Change in volume per atom and density of states near the Fermi level across a set of point defects in crystals that contain silicon

Here are 12 point defects in crystals that contain silicon with their change in volume per atom and density of states near the Fermi level. Every value comes from a PBE calculation in the unnamed code.

```
crystal    crystal structure                      defect  change in volume (%)  DOS within 0.4 eV of the Fermi level (states/eV per atom)
LuMnCoSi2              I-4m2   Y-doped, cell of 25 atoms                 0.646                                                       0.77
TiVSiGe                 Pmm2                    12.5% In                 2.051                                                       0.73
LuRu2Si2              I4/mmm  In-doped, cell of 25 atoms                 2.904                                                       0.51
Ta2SiGe                 Imm2  Sb-doped, cell of 32 atoms                 1.744                                                       0.43
TiSi                    Pnma  Ge-doped, cell of 32 atoms                 0.522                                                       0.43
ZrTi3Si4                  Pm  Nb-doped, cell of 32 atoms                 0.196                                                       0.41
CaIrSi3                 I4mm  As-doped, cell of 25 atoms                 0.869                                                       0.35
MoSiC2                  P3m1                    5.56% Nb                 0.269                                                       0.34
NiPdSi2               P2_1/m  Pt-doped, cell of 32 atoms                 0.134                                                       0.33
WSiGe                   Pmmn  Al-doped, cell of 24 atoms                -0.168                                                       0.23
W3MoSi8                 Cmmm  Al-doped, cell of 36 atoms                 0.394                                                       0.16
Si2Ge5Sn                P3m1   P-doped, cell of 32 atoms                -1.730                                                       0.13
```

Looking at change in volume per atom, the range runs from -1.730 % for P-doped Si2Ge5Sn up to 2.904 % for In-doped LuRu2Si2. A larger change in volume per atom usually comes with a higher density of states near the Fermi level here, with some exceptions. The trend fails for In-doped LuRu2Si2 and Y-doped LuMnCoSi2. In-doped LuRu2Si2 leads in change in volume per atom, 2.904 % to 0.646 %, and yet its density of states near the Fermi level of 0.51 states/eV per atom is lower than the 0.77 states/eV per atom of Y-doped LuMnCoSi2.